The table below lists the calculated Young's modulus and density of 8 crystals of four elements, obtained with SevenNet-0 in SevenNet.

```
crystal	structure	Young's modulus (GPa)	density (g/cm³)
K2TaSbO6	Fm-3m	257.6	6.08
SrHf2PbO6	P4/mmm	223.2	8.70
LuScTa2O8	Imm2	205.1	7.82
MnFeCoPt	Pmmm	173.1	12.18
MgAlInO4	R3m	154.8	4.73
TiMoCN	Cm	144.6	6.44
Ca4BiSbO	Cmcm	52.1	4.53
Ag2Au2SeO	Amm2	26.6	9.05
```

Reading down the column, K2TaSbO6 has the highest Young's modulus, 257.6 GPa, and Ag2Au2SeO the lowest, 26.6 GPa. No clear connection between density and Young's modulus can be read from these values.